For this table I ran UPET with PET-MAD-S 1.6 on 17 crystals of space group Pm and took their mean nearest-neighbour distance and density from the output. The mean atomic mass I list is simply worked out from the formula of each crystal.

| crystal | mean nearest-neighbour distance (Å) | mean atomic mass (u) | density (g/cm³) |
|---|---|---|---|
| Pt4SiSn3 | 2.581 | 146 | 13.09 |
| PdPt3Si3Ge | 2.446 | 106 | 11.46 |
| Ta2W2Si5Ge3 | 2.639 | 91 | 10.41 |
| Ni3Cu3Sn2 | 2.546 | 76 | 9.54 |
| Bi4SeS3I4 | 2.822 | 127 | 6.34 |
| AlGa3In4AsN7 | 2.024 | 54 | 6.28 |
| Si3Pb3Sb8 | 2.715 | 120 | 6.08 |
| Ga2In2As3N | 2.300 | 76 | 5.74 |
| ZnCd3Se4 | 2.556 | 90 | 5.48 |
| Zn7HgSe4S4 | 2.383 | 69 | 5.22 |
| AlGaIn2Sb2As2 | 2.553 | 90 | 5.19 |
| Zn6Be4Te6Se3S | 2.396 | 73 | 5.16 |
| AlIn2PN4 | 1.824 | 43 | 5.14 |
| Ga6Sb3AsP2 | 2.472 | 77 | 5.13 |
| Al2Ga2As3N | 2.196 | 54 | 4.57 |
| CuAgGe2P2S2 | 2.250 | 55 | 4.54 |
| Al5InSb2As4 | 2.518 | 66 | 4.24 |

Bi4SeS3I4 comes out on top in mean nearest-neighbour distance at 2.822 Å, while AlIn2PN4 sits at the bottom with 1.824 Å. Where the mean nearest-neighbour distance is larger, the mean atomic mass is mostly higher as well. Compare Al5InSb2As4 with Ga2In2As3N. The mean nearest-neighbour distance of Al5InSb2As4 is 2.518 Å, that of Ga2In2As3N 2.300 Å, but the mean atomic mass of Al5InSb2As4, 66 u, is lower than that of Ga2In2As3N, 76 u. Ni3Cu3Sn2 is another exception: its mean nearest-neighbour distance is larger than that of PdPt3Si3Ge (2.546 Å against 2.446 Å), yet its mean atomic mass is lower (76 u against 106 u). Although Pt4SiSn3 and AlGaIn2Sb2As2 are about level in mean nearest-neighbour distance, at 2.581 Å and 2.553 Å, they are well apart in mean atomic mass, at 146 u and 90 u.